## Results for point defects in crystals that contain aluminium: maximum atomic spin moment and maximum gap near the Fermi level

Below are the maximum atomic spin moment and maximum gap near the Fermi level of 6 point defects in crystals that contain aluminium, all calculated with PBEsol using CP2K 2026.2. Before these calculations, I relaxed the crystal structures with PBE.

| crystal | crystal structure | defect | max. spin moment of an atom (μB) | max. gap near the Fermi level (eV) |
|---|---|---|---|---|
| Al3GaO6 | R3 | Hg-doped, cell of 40 atoms | 0.2 | 2.7 |
| ScAl2GaO6 | R3 | Al vacancy (site 1 of 2), cell of 39 atoms | 0.5 | 3.6 |
| Al5GaN6 | Cm | H interstitial, cell of 37 atoms | 0.6 | 2.5 |
| Al5AsP4 | I-4 | Al-on-As antisite, cell of 40 atoms | 0.7 | 0.4 |
| Sr4TaAlO8 | C2/m | 6.25% N | 0.8 | 2.3 |
| AlNi2SbO6 | R3 | Ni vacancy (site 1 of 2), cell of 39 atoms | 1.5 | 0.6 |

The largest maximum gap near the Fermi level in the table belongs to the Al vacancy in ScAl2GaO6 (3.6 eV), the smallest to the Al-on-As antisite in Al5AsP4 (0.4 eV). Crystals with a larger maximum atomic spin moment mostly have a smaller maximum gap near the Fermi level. An exception to this is the Al vacancy in ScAl2GaO6. Its maximum atomic spin moment (0.5 μB) is larger than that of Hg-doped Al3GaO6 (0.2 μB), yet its maximum gap near the Fermi level (3.6 eV) is larger than the 2.7 eV of Hg-doped Al3GaO6. I split the table into the 3 crystals that contain gallium and the others. The mean maximum gap near the Fermi level is 2.9 eV in the first group and 1.1 eV in the second.